## Density and effective electron mass for a set of crystals that contain selenium

Calculations with r2SCAN, carried out in the unnamed code, provide the density and effective electron mass of the 13 crystals that contain selenium listed in the table below.

| crystal | structure | density (g/cm³) | electron mass (mₑ) |
|---|---|---|---|
| ZrZnCu2Se4 | I-42m | 5.4 | 0.632 |
| VBiSe4 | Cmcm | 5.1 | 0.631 |
| ZnH4SeN2 | P2_1 | 3.2 | 0.484 |
| Cu2B2SeS3 | C2 | 4.6 | 0.435 |
| NaLuSeS | I4_1md | 5.7 | 0.370 |
| HgPb3Se4 | R-3m | 8.5 | 0.207 |
| CdCu2SiSeS3 | Cm | 4.6 | 0.190 |
| GaAg2BSe2S2 | C2 | 5.3 | 0.174 |
| Mg2Zn2CdSe5 | I-4m2 | 4.5 | 0.163 |
| AlGaIn2Se6 | Cm | 5.4 | 0.146 |
| Al2GaAg3Se6 | C2 | 5.2 | 0.138 |
| In2Ag2SeS3 | C2 | 5.1 | 0.114 |
| BeCdHgSe3 | P3m1 | 6.2 | 0.085 |

The effective electron mass ranges from 0.085 mₑ for BeCdHgSe3 to 0.632 mₑ for ZrZnCu2Se4. There is no evident relation in this table between the effective electron mass of a crystal and its density.

Calculations of this kind do not establish whether all of these crystals can be synthesised, and some of them exist only on paper.